Net spin moment per atom and density of states near the Fermi level of crystals of space group Cmmm that contain oxygen

This table contains 6 crystals of space group Cmmm that contain oxygen. Their net spin moment per atom and density of states near the Fermi level were not taken from experiment but calculated with PBEsol in FLEUR MaX-R8.1. These calculations were performed on structures that had already been relaxed at the PBE level. No calculation is required for the mean atomic mass, which is fixed by the formula.

| crystal | net moment per atom (μB) | mean atomic mass (u) | DOS within 0.2 eV of the Fermi level (states/eV per atom) |
|---|---|---|---|
| TiVO4 | 0.17 | 27 | 0.48 |
| SrMn2O3 | 1.22 | 41 | 0.41 |
| TiTaO4 | 0.12 | 49 | 0.53 |
| BaMn2O3 | 1.25 | 49 | 0.36 |
| VWO4 | 0.34 | 50 | 0.50 |
| TaNiO4 | 0.20 | 51 | 0.37 |

The net spin moment per atom ranges from 0.12 μB for TiTaO4 to 1.25 μB for BaMn2O3. For most crystals in the table, a larger net spin moment per atom is accompanied by a lower density of states near the Fermi level. Against this tendency, the density of states near the Fermi level of SrMn2O3 (0.41 states/eV per atom) is higher than that of TaNiO4 (0.37 states/eV per atom), even though the net spin moment per atom of SrMn2O3 (1.22 μB) is larger than that of TaNiO4 (0.20 μB).